### Crystals that contain selenium and their density, effective hole mass, band gap and phonon-limited electron mobility at 300 K

The table holds calculated density, effective hole mass, band gap and phonon-limited electron mobility at 300 K. It covers 15 crystals that contain selenium. The calculations used r2SCAN in VASP 6.6.1. Mobilities combine HSE06 bands (VASP) with GGA electron–phonon couplings (Quantum ESPRESSO).

| crystal | structure | density (g/cm³) | hole mass (mₑ) | band gap (eV) | electron mobility at 300 K (cm²/(V s)) |
|---|---|---|---|---|---|
| Cd2TeSe | P-4m2 | 5.6 | 0.212 | 0.9 | 966.9 |
| CdSe | wurtzite | 5.5 | 0.279 | 1.1 | 706.9 |
| ZnSe | zinc blende | 5.3 | 0.278 | 1.9 | 741.0 |
| AlCdSbSe | R3m | 4.9 | 0.209 | 0.9 | 1121.6 |
| In2Se2S | Cm | 4.8 | 0.991 | 0.6 | 291.8 |
| B2SeC | I-42d | 4.7 | 0.332 | 1.1 | 564.8 |
| BeCdSeS | Pmm2 | 4.6 | 0.403 | 2.0 | 351.6 |
| ZnAlAsSe | R3m | 4.5 | 0.283 | 2.0 | 1044.8 |
| In2SeS2 | Imm2 | 4.5 | 1.018 | 0.7 | 209.9 |
| Sr2CaSe3 | P-3m1 | 4.3 | 0.453 | 2.6 | 54.9 |
| MgZnSe2 | R3m | 4.2 | 0.378 | 2.2 | 474.5 |
| SrCa2Se3 | P-3m1 | 4.0 | 0.441 | 2.5 | 60.4 |
| MgCdSeS | Pmm2 | 4.0 | 0.473 | 2.2 | 296.4 |
| Al2Se2S | Cm | 3.4 | 0.859 | 1.8 | 120.5 |
| Ca3SeS2 | P-3m1 | 3.0 | 0.535 | 2.6 | 72.0 |

The phonon-limited electron mobility at 300 K ranges from 54.9 cm²/(V s) for Sr2CaSe3 to 1121.6 cm²/(V s) for AlCdSbSe. As a rule, the effective hole mass is smaller where the phonon-limited electron mobility at 300 K is higher. The rule is not strict. An exception: In2Se2S has a higher phonon-limited electron mobility at 300 K than Sr2CaSe3 (291.8 cm²/(V s) against 54.9 cm²/(V s)). Its effective hole mass is larger all the same (0.991 mₑ against 0.453 mₑ). For the 3 crystals that contain calcium, the phonon-limited electron mobility at 300 K averages 62.4 cm²/(V s). The remaining crystals average 574.2 cm²/(V s).